Below are elastic constant C33, minimum optical phonon frequency and bulk modulus for 16 crystals that contain chromium. All values come from MACE-MPA-0 calculations run in MACE 0.3.16.

| crystal | structure | C33 (GPa) | min. optical phonon at Γ (cm⁻¹) | bulk modulus (GPa) |
|---|---|---|---|---|
| CrMo3N4 | P-3m1 | 772 | 106.5 | 411.53 |
| NbCrWN3 | P3m1 | 673 | 104.1 | 339.66 |
| TaNb2CrN4 | R-3m | 332 | -37.7 | 293.95 |
| Cr5Mo3 | P4/mmm | 474 | 77.6 | 280.10 |
| TaCrC2 | R-3m | 515 | 54.1 | 279.43 |
| CrAl2B6 | R-3m | 458 | 192.7 | 277.96 |
| HfCr2WN4 | P3m1 | 474 | 42.5 | 261.59 |
| NbCr2WN2 | P4mm | 309 | 74.9 | 246.06 |
| TaCrN2 | P-6 | 479 | 70.5 | 242.72 |
| Zr3CrN4 | R-3m | 336 | 97.3 | 226.55 |
| ZrCrN2 | P-6m2 | 617 | 169.5 | 202.24 |
| HfCrN2 | P-3m1 | 386 | 107.9 | 146.42 |
| Ca2Cr2O5 | P4/mmm | 163 | -98.0 | 129.84 |
| Cr3Fe3Sn2 | P-6m2 | 191 | 84.3 | 109.05 |
| NaCrS2 | R-3m | 94 | 135.0 | 65.21 |
| Cr3Fe3Bi2 | P-6m2 | 127 | 53.2 | 38.42 |

Elastic constant C33 and bulk modulus mostly change together, with higher elastic constants C33 going along with higher bulk moduli. The trend does not always hold. ZrCrN2 has a higher elastic constant C33 than TaNb2CrN4 (617 GPa against 332 GPa), yet its bulk modulus is lower: 202.24 GPa compared with 293.95 GPa. Averaged over the 9 crystals that contain nitrogen, the bulk modulus is 263.41 GPa. For the remaining crystals it is 168.57 GPa. The table reports imaginary phonon frequencies as negative numbers. Where one appears, the structure is not stable in this form.